Summary of surface energy and electron affinity across films with (100) faces

Entries: 7 films with (100) faces. Columns: surface energy and electron affinity, as calculated with PBEsol in Quantum ESPRESSO.

| crystal | crystal structure | film | surface energy (J/m²) | electron affinity (eV) |
|---|---|---|---|---|
| Li3AlGa2O6(100) | C2/m | 12.6 Å | 2.2 | 5.14 |
| ScNbSi2(100) | Pmn2_1 | 3.7 Å | 2.0 | 4.14 |
| GeSnO4(100) | Pmn2_1 | 6.1 Å | 1.4 | 6.28 |
| Ga5As2P3(100) | C2 | 4.4 Å | 1.3 | 4.59 |
| AlIn2Sb3(100) | I-4m2 | 4.5 Å | 0.4 | 3.83 |
| Zn3Hg2Te5(100) | I-4m2 | 4.4 Å | 0.2 | 3.51 |
| KGaF4(100) | I-4m2 | 11.2 Å | 0.0 | 3.66 |

- The surface energy and the electron affinity tend to rise together, with some exceptions.
- Li3AlGa2O6(100) and GeSnO4(100) run against this: Li3AlGa2O6(100) has the higher surface energy (2.2 J/m² against 1.4 J/m²), yet its electron affinity is smaller, 5.14 eV against 6.28 eV.
- Li3AlGa2O6(100) has the highest surface energy (2.2 J/m²), KGaF4(100) the lowest (0.0 J/m²).